## Crystals of space group R3: minimum direct gaps

GPAW calculations with TASK provided the minimum direct gaps of the 8 crystals of space group R3 in the table. The structures used here had been relaxed previously with a separate method, PBE. The mean atomic mass is determined by the formula and requires no calculation.

```
crystal    mean atomic mass (u)  minimum direct gap (eV)
Ga2InP3                      58                      1.8
AlGaIn2S6                    52                      2.1
Zr3Sn3N8                     53                      2.1
Zr3Ge3N8                     43                      2.2
MgZn5O6                      37                      2.5
Zr3Si3N8                     34                      3.4
YGa2InO6                     44                      3.9
Li2ZrWO6                     38                      4.0
```

The minimum direct gap ranges from 1.8 eV for Ga2InP3 to 4.0 eV for Li2ZrWO6. The mean atomic mass tends to fall as the minimum direct gap rises across the table. Although YGa2InO6 has a larger minimum direct gap than MgZn5O6 (3.9 eV and 2.5 eV), its mean atomic mass of 44 u is higher than the 37 u of MgZn5O6.